**Calculated values of mean nearest-neighbour distance, density and density of states near the Fermi level across crystals that contain bismuth**

What follows is a table of mean nearest-neighbour distance, density and density of states near the Fermi level for 14 crystals that contain bismuth, computed with GPAW at the WC level. Unlike the other columns, the mean atomic mass is not calculated in these runs. It is derived from the formula alone.

| crystal | structure | mean atomic mass (u) | mean nearest-neighbour distance (Å) | density (g/cm³) | DOS within 0.2 eV of the Fermi level (states/eV per atom) |
|---|---|---|---|---|---|
| RbMnBi | P4/nmm | 116 | 3.1120 | 5.898 | 0.69 |
| BaPbBi2 | P4/mmm | 191 | 3.5687 | 9.711 | 0.67 |
| LaPbBi2 | P4/mmm | 191 | 3.4383 | 10.569 | 0.61 |
| CaPbBi2 | P4/mmm | 166 | 3.4344 | 9.324 | 0.59 |
| YPbBi2 | P4/mmm | 179 | 3.3656 | 10.317 | 0.57 |
| LaBi3 | Cu3Au type | 191 | 3.4955 | 10.527 | 0.56 |
| PtBi | NiAs type | 202 | 2.8125 | 14.776 | 0.46 |
| AuBi | NiAs type | 203 | 2.8866 | 13.359 | 0.39 |
| Li2CuBi | Heusler | 72 | 2.7916 | 7.100 | 0.34 |
| LiBi | P4/mmm | 108 | 3.1694 | 7.659 | 0.32 |
| Cd2BiCl | R3m | 117 | 2.7872 | 5.785 | 0.21 |
| LuBi | rock salt | 192 | 3.0695 | 11.023 | 0.15 |
| InBi | zinc blende | 162 | 2.9021 | 7.144 | 0.09 |
| Bi2TeO2 | I4/mmm | 116 | 2.5482 | 9.658 | 0.05 |

In general, the mean nearest-neighbour distance follows the density of states near the Fermi level: where the density of states near the Fermi level is higher, the mean nearest-neighbour distance is usually larger too. An example that runs the other way is RbMnBi, whose density of states near the Fermi level of 0.69 states/eV per atom is higher than the 0.56 states/eV per atom of LaBi3, while its mean nearest-neighbour distance, 3.1120 Å, is smaller than the 3.4955 Å found for LaBi3. The mean density of states near the Fermi level is 0.61 states/eV per atom among the 4 crystals that contain lead and 0.33 states/eV per atom among the rest.